## The densities of states near the Fermi level of crystals that contain ruthenium

Calculations with AM05, performed in Quantum ESPRESSO, provide the densities of states near the Fermi level of 12 crystals that contain ruthenium, which are shown in the table. Structural relaxation was done separately, with PBE, before the properties were calculated. Unlike the other columns, the mean atomic mass is not calculated but is fixed by the chemical formula.

```
crystal       structure  mean atomic mass (u)  DOS within 0.2 eV of the Fermi level (states/eV per atom)
Ca2Ru2N3F3         Fmm2                  38.1                                                        0.2
TiCoRuSi6          I4mm                  41.8                                                        0.4
NbRuO4             Cmmm                  43.0                                                        0.6
Sr2Ru2N3F3         Fmm2                  47.6                                                        0.2
CoPdRuSi6          I4mm                  48.3                                                        0.4
Ba2Ru2N3F3         Fmm2                  57.6                                                        0.2
RuWO4              Cmmm                  58.2                                                        0.5
Ru2Pb2N3F3         Fmm2                  71.6                                                        0.2
RuBiO3              R3c                  71.6                                                        0.7
NbRu2       cubic Laves                  98.3                                                        1.2
Ru6WMo            P-6m2                 110.8                                                        1.0
Ru2W        cubic Laves                 128.7                                                        1.3
```

The mean density of states near the Fermi level is 0.2 states/eV per atom among the 4 crystals that contain fluorine and 0.8 states/eV per atom among those that do not. A higher density of states near the Fermi level usually goes together with a higher mean atomic mass in this table. The comparison of NbRuO4 with Ru2Pb2N3F3 runs against this pattern. Although NbRuO4 has a higher density of states near the Fermi level (0.6 states/eV per atom versus 0.2 states/eV per atom), its mean atomic mass of 43.0 u is lower than that of Ru2Pb2N3F3 (71.6 u). Another case that runs against the tendency involves TiCoRuSi6 and Ba2Ru2N3F3. The density of states near the Fermi level is higher for TiCoRuSi6, at 0.4 states/eV per atom, than for Ba2Ru2N3F3, at 0.2 states/eV per atom, whereas the mean atomic mass is lower for TiCoRuSi6 (41.8 u) than for Ba2Ru2N3F3 (57.6 u).